For 12 crystals of space group F-43m that contain oxygen, the table gives the lattice parameter a and density as calculated with MACE-MPA-0 in MACE. The mean atomic mass does not come from the calculations. It follows from the formula.

```
crystal       a (Å)  density (g/cm³)  mean atomic mass (u)
BaLaTiAlO6   7.8429             6.16                 44.71
BaSrTiSnO6   8.1191             6.05                 48.75
BaSrZnWO6    8.1599             6.97                 57.02
BaCaYAsO6    8.1730             5.32                 43.72
BaNaZrNbO6   8.2899             5.14                 44.04
SrZrHfPbO6   8.3522             7.53                 66.05
BaCaYSbO6    8.4280             5.37                 48.41
MgZnGa4O8    8.4511             5.46                 35.47
BaNaCeNbO6   8.5263             5.24                 48.93
MgTi4NiO8    8.5528             4.27                 28.75
BaCaYBiO6    8.6315             5.90                 57.13
SiPb6O8     10.8090             7.36                 93.29
```

The mean atomic mass does not follow the lattice parameter a in any clear way across these crystals. Of all entries, SiPb6O8 shows the largest lattice parameter a (10.8090 Å), while BaLaTiAlO6 shows the smallest lattice parameter a (7.8429 Å). If we take the 8 crystals that contain barium, their lattice parameter a averages 8.2713 Å. The rest average 9.0413 Å.